The table below lists the longitudinal speed of sound, volume per atom and Young's modulus of 9 crystals of space group Cmcm, all calculated with MACE-MPA-0 in MACE 0.3.16.

```
crystal   longitudinal speed of sound (km/s)  volume per atom (Å³)  Young's modulus (GPa)
Ti2As2O                                3.977                23.999                     39
Al3Sb2As                               4.063                21.720                     54
ThFe2SiC                               5.099                14.116                    166
Hf2ZnO5                                5.152                13.758                    138
WSiSn                                  5.186                16.309                    251
MgSeO4                                 5.684                12.819                    101
Li4SnO4                                6.173                11.017                    106
MgZr2O5                                6.848                14.051                    141
YSc2N3                                 8.871                12.719                    343
```

With 8.871 km/s, YSc2N3 shows the highest longitudinal speed of sound of the set, whereas Ti2As2O, at 3.977 km/s, shows the lowest longitudinal speed of sound. In most cases, a crystal with a larger volume per atom has a lower longitudinal speed of sound. MgZr2O5 and MgSeO4 run against this tendency: the volume per atom of MgZr2O5 is larger (14.051 Å³ against 12.819 Å³), yet its longitudinal speed of sound is higher (6.848 km/s against 5.684 km/s). Close in volume per atom (12.819 Å³ and 12.719 Å³), the crystals MgSeO4 and YSc2N3 are far apart in longitudinal speed of sound, at 5.684 km/s and 8.871 km/s.